Density of states near the Fermi level, bulk modulus and volume per atom for a set of crystals of space group Pm-3m

For 6 crystals of space group Pm-3m, we calculated the density of states near the Fermi level, bulk modulus and volume per atom using PBEsol as implemented in CP2K, and the results are collected here.

```
crystal  DOS within 0.2 eV of the Fermi level (states/eV per atom)  bulk modulus (GPa)  volume per atom (Å³)
Sr3GaO                                                       0.990                  41                  26.7
Sr3InO                                                       0.938                  40                  27.9
Ba3InO                                                       0.925                  36                  33.1
Ca3InO                                                       0.669                  52                  22.8
As                                                           0.415                  87                  20.1
Zr3VC4                                                       0.335                 250                  11.8
```

The volume per atom ranges from 11.8 Å³ for Zr3VC4 to 33.1 Å³ for Ba3InO. The ranking by volume per atom is the ranking by bulk modulus turned around exactly. For the 3 crystals that contain indium, the volume per atom averages 27.9 Å³. The other crystals average 19.5 Å³.